**A table of crystals of two elements and their elastic constant C11, Young's modulus, Fermi velocity and elastic constant C33**

Below are calculated elastic constant C11, Young's modulus, Fermi velocity and elastic constant C33 for 11 crystals of two elements. The calculations used PBEsol and ran in the unnamed plane-wave code.

```
crystal,structure,C11 (GPa),Young's modulus (GPa),mean Fermi velocity (×10⁵ m/s),C33 (GPa)
LiAg2,CdI2 type,143.5,70.8,11.232,114.11
CuAg3,I4/mmm,146.2,91.3,12.455,155.36
ThCu2,P6/mmm,179.7,100.2,4.157,121.36
TiNb2,CdI2 type,207.6,109.2,2.787,232.95
TiNb3,P4/mmm,224.7,45.5,3.872,210.61
Ta2Ag,CdI2 type,270.7,138.2,4.780,439.52
RuW,WC type,506.9,349.8,5.152,621.43
IrMo,R-3m,583.8,445.5,6.360,676.87
RhRu2,CdI2 type,635.3,505.6,5.468,664.27
TaN,NiAs type,681.7,572.6,4.414,679.33
IrRu,P4/mmm,739.9,605.7,6.979,616.64
```

There is a clear trend. A higher elastic constant C33 tends to come with a higher elastic constant C11. A few crystals may break it. IrMo and IrRu go against the trend. The elastic constant C33 is 676.87 GPa for IrMo and 616.64 GPa for IrRu. But the elastic constant C11 is 583.8 GPa for IrMo and 739.9 GPa for IrRu, so it is lower for IrMo. The elastic constant C33 ranges from 114.11 GPa for LiAg2 up to 679.33 GPa for TaN. Group the crystals by whether they contain ruthenium. The 3 that do have a mean elastic constant C33 of 634.11 GPa. The others have 328.76 GPa.